Computed density and minimum optical phonon frequency of selected crystals that contain sulfur

The following entries cover 13 crystals that contain sulfur. Their density and minimum optical phonon frequency are calculated values, obtained with PBE in GPAW 26.7.0.

```
crystal    structure  density (g/cm³)  min. optical phonon at Γ (cm⁻¹)
K4SnS4         P-43m            2.366                               45
Al2CuAgS4        I-4            3.626                               53
CdZnS2         P-4m2            4.389                               69
CdSnSeS         Pmm2            4.451                               34
Zn3TeS2        I-4m2            4.677                               60
Ge2TeS            Pm            4.875                               57
In4SeS5           C2            4.955                               54
Ag2S           Pn-3m            5.101                               24
LaAgSO          P3m1            5.453                               15
ZnHgS2           R3m            5.859                               40
PbSnS2          R-3m            6.247                              −39
GePb3S4       P4/mmm            6.695                             −158
TlBiSeS         C2/m            7.476                               34
```

As a rule, though not without exceptions, the crystals whose density is higher have the lower minimum optical phonon frequency. The tendency does not hold for Zn3TeS2 and K4SnS4. With a density of 4.677 g/cm³, Zn3TeS2 exceeds K4SnS4 (2.366 g/cm³), while its minimum optical phonon frequency of 60 cm⁻¹ is higher than the 45 cm⁻¹ of K4SnS4. Of the crystals listed, TlBiSeS has the highest density, at 7.476 g/cm³, and K4SnS4 the lowest, at 2.366 g/cm³.

Negative entries in the phonon table should be read as imaginary frequencies. Where one occurs, the structure is not stable in the form given.